Calculated Fermi velocity and density of states near the Fermi level of crystals that contain palladium

This table gives the Fermi velocity and density of states near the Fermi level for 13 crystals that contain palladium. The values come from calculations with optB88-vdW, done in SIESTA. All structures had first been relaxed with PBEsol. The column with the mean atomic mass is not a computed result. It is derived from the formula.

\begin{tabular}{lrrrr}
\hline
crystal & structure & mean Fermi velocity (×10⁵ m/s) & mean atomic mass (u) & DOS within 0.2 eV of the Fermi level (states/eV per atom) \\
\hline
ZnPd & P4/mmm & 10.78 & 85.90 & 0.21 \\
CoPd & Pmmn & 2.89 & 82.68 & 1.11 \\
NiPd2Rh & Pmm2 & 2.31 & 93.61 & 1.67 \\
MnFeNiPd & P4mm & 3.51 & 68.97 & 0.72 \\
PdTe2 & CdI2 type & 6.75 & 120.54 & 0.48 \\
AlPd & CsCl type & 10.93 & 66.70 & 0.30 \\
HgPd & P4/mmm & 9.94 & 153.50 & 0.26 \\
FeCoPd2 & P2/m & 3.23 & 81.90 & 0.93 \\
NiPd2Pt & Pmm2 & 2.48 & 116.65 & 1.57 \\
CoNiPd2 & P2/m & 2.48 & 82.62 & 1.35 \\
PdPtSi & I-4m2 & 7.10 & 109.86 & 0.42 \\
CoPd2Pt & P2/m & 2.74 & 116.71 & 1.36 \\
Ag2PdSn & F-43m & 10.13 & 110.22 & 0.33 \\
\hline
\end{tabular}

In most cases, a higher density of states near the Fermi level goes with a lower Fermi velocity. AlPd does not fit the pattern when set beside ZnPd. Its density of states near the Fermi level is higher (0.30 states/eV per atom against 0.21 states/eV per atom). Its Fermi velocity is higher (10.93 ×10⁵ m/s against 10.78 ×10⁵ m/s). The Fermi velocity ranges from 2.31 ×10⁵ m/s for NiPd2Rh to 10.93 ×10⁵ m/s for AlPd. The Fermi velocity averages 2.69 ×10⁵ m/s over the 4 crystals that contain nickel. Over the rest it averages 7.17 ×10⁵ m/s.